For 6 crystals with the zinc-blende structure that contain nitrogen, the density, volume per atom and band gap were calculated with MS2 using VASP. The values are given below.

```json
[
  {"crystal": "AlN", "density (g/cm³)": 3.276, "volume per atom (Å³)": 10.39, "band gap (eV)": 3.658},
  {"crystal": "ScN", "density (g/cm³)": 3.338, "volume per atom (Å³)": 14.67, "band gap (eV)": 2.608},
  {"crystal": "GaN", "density (g/cm³)": 6.235, "volume per atom (Å³)": 11.15, "band gap (eV)": 1.892},
  {"crystal": "HfN", "density (g/cm³)": 11.088, "volume per atom (Å³)": 14.41, "band gap (eV)": 0.000},
  {"crystal": "VN", "density (g/cm³)": 4.989, "volume per atom (Å³)": 10.81, "band gap (eV)": 0.000},
  {"crystal": "InN", "density (g/cm³)": 6.841, "volume per atom (Å³)": 15.64, "band gap (eV)": 0.000}
]
```

The highest density in the table is found for HfN (11.088 g/cm³), and the lowest density for AlN (3.276 g/cm³). Band gap and density run roughly against each other: the crystals with a larger band gap mostly have a lower density. An exception is found for GaN and VN: GaN has the larger band gap of the two (1.892 eV against 0.000 eV), yet its density is higher (6.235 g/cm³ against 4.989 g/cm³). The series AlN 3.276 g/cm³, GaN 6.235 g/cm³, InN 6.841 g/cm³ differs only in one element, taken from successive rows of the same group. The density rises steadily along it.